A table of band gap and effective hole mass for crystals of space group R3m

For each of 7 crystals of space group R3m, the table shows the band gap and effective hole mass. These are calculated values (PBEsol, SIESTA 5.4.2). The crystal structures were relaxed beforehand with PBE. Expect PBEsol band gaps to be on the small side compared with measured values.

```
crystal	band gap (eV)	hole mass (mₑ)
SrMgSO	2.147	0.61
RbLuSO	1.893	0.54
Zn4CdSeS4	0.727	0.40
Ge3PbSe3S	0.475	0.26
Si9Ge	0.469	0.20
Si13Ge	0.457	0.21
Ti2AlNi2P	0.371	0.73
```

There is no obvious link between the effective hole mass and the band gap here.